Using SevenNet with SevenNet-l3i5, the bulk modulus and estimated Vickers hardness were calculated for 11 crystals that contain silicon. The table below shows what came out. We should keep in mind that the mean atomic mass is not a calculated result. It is simply read off from the formula.

| crystal | structure | bulk modulus (GPa) | mean atomic mass (u) | estimated Vickers hardness (GPa) |
|---|---|---|---|---|
| SiGe9 | Imm2 | 65 | 68.2 | 4.5 |
| Si5Ge3Sn4 | Cm | 55 | 69.4 | 3.2 |
| SiGe2Sn3N8 | C2 | 147 | 45.8 | 8.9 |
| SiGe5N8 | R-3m | 231 | 35.9 | 22.9 |
| SiGeSnN4 | I2_12_12_1 | 176 | 39.4 | 11.7 |
| Si16GeC3 | P1 | 100 | 27.9 | 6.7 |
| Si2Ge3Sn | Imm2 | 68 | 65.5 | 4.4 |
| Si16Ge3C | P1 | 85 | 34.0 | 6.6 |
| Si3Sn | P-4m2 | 62 | 50.7 | 5.0 |
| SiGe5 | P2/m | 69 | 65.2 | 4.8 |
| Si2Ge3Sn | P3m1 | 66 | 65.5 | 4.3 |

Of all the crystals in the table, SiGe5N8 has the highest bulk modulus, at 231 GPa, and Si5Ge3Sn4 has the lowest bulk modulus, at 55 GPa. As a rule, crystals with a higher bulk modulus also have a higher estimated Vickers hardness, though the rule does not hold in every case. We can see an exception when we compare Si2Ge3Sn (Imm2) with Si3Sn. Si2Ge3Sn (Imm2) has the higher bulk modulus (68 GPa against 62 GPa), and yet its estimated Vickers hardness of 4.4 GPa is lower than the 5.0 GPa of Si3Sn. On average, the bulk modulus is 185 GPa for the 3 crystals that contain nitrogen and 71 GPa for all the others.